Films that contain lead: calculated band gap, work function and surface energy

This memo covers 8 films that contain lead. For each one the table gives the band gap, work function and surface energy, calculated with PBE in GPAW with local orbitals.

```
crystal         crystal structure    film  band gap (eV)  work function (eV)  surface energy (J/m²)
GePbO4(010)                  Cmmm   3.4 Å            0.0               5.682                    1.2
TaPbSe2(11-20)              P-6m2   5.2 Å            0.0               4.336                    0.8
GePb(110)             zinc blende   9.1 Å            0.0               4.175                    0.5
PbSe(110)               rock salt   6.6 Å            0.0               4.169                    0.6
Pb2SeS(11-20)                R-3m   6.5 Å            0.0               4.139                    0.6
WPb2(11-20)                P6_222  10.2 Å            0.0               3.815                   −0.3
Mg2Pb(110)           antifluorite  19.6 Å            0.0               3.731                    0.5
SiGePb4(101)               P4/mmm   4.1 Å            0.0               3.606                    0.4
```

Of all entries, GePbO4(010) shows the highest surface energy (1.2 J/m²), while WPb2(11-20) shows the lowest surface energy (−0.3 J/m²). Sorting the table by surface energy puts most crystals in a similar order by work function, so a higher surface energy usually means a larger work function. An example against the trend: Pb2SeS(11-20) has a higher surface energy than GePb(110), 0.6 J/m² compared with 0.5 J/m², and still a smaller work function, 4.139 eV compared with 4.175 eV.